The values in this table come from PBE calculations in Quantum ESPRESSO 7.5 and cover the density, minimum direct gap and volume per atom of 14 crystals of four elements.

\begin{tabular}{lrrrr}
\hline
crystal & structure & density (g/cm³) & minimum direct gap (eV) & volume per atom (Å³) \\
\hline
MgTi2ZnO6 & R3 & 4.423 & 3.3 & 10.6 \\
Zr2HfGeO8 & P1 & 6.731 & 4.0 & 11.5 \\
ScAl2Ga3N6 & P3m1 & 4.583 & 2.5 & 11.8 \\
NaTi2BiO6 & P4/mmm & 5.931 & 2.3 & 11.9 \\
Sr2ZrHfO6 & Pmna & 6.404 & 3.7 & 14.0 \\
Ba2HfTiO6 & Amm2 & 6.936 & 3.2 & 14.3 \\
Sr2ZrSi2O8 & P4bm & 3.875 & 4.0 & 14.9 \\
Ba2HfSi2O8 & P4bm & 5.178 & 4.5 & 15.7 \\
Na2BiSbO4 & C2 & 5.674 & 1.2 & 16.1 \\
Rb4PdPtF12 & R-3m & 4.210 & 1.6 & 19.1 \\
Al3InAsP3 & Pmm2 & 3.312 & 1.6 & 22.8 \\
Zr2HfTiS8 & C222 & 3.944 & 0.2 & 23.3 \\
Zn3CdTe2S2 & P-4m2 & 5.024 & 0.8 & 25.9 \\
ZnSnTeSe & R3m & 5.617 & 0.3 & 28.9 \\
\hline
\end{tabular}

A larger volume per atom tends to go with a smaller minimum direct gap in this table. Counter to this tendency, the minimum direct gap of Ba2HfSi2O8 (4.5 eV) is larger than that of ScAl2Ga3N6 (2.5 eV), even though the volume per atom of Ba2HfSi2O8 is larger (15.7 Å³ vs 11.8 Å³). The minimum direct gap ranges from 0.2 eV for Zr2HfTiS8 to 4.5 eV for Ba2HfSi2O8. Some of the crystals here exist only on paper, and calculations like these do not tell which of them can be made.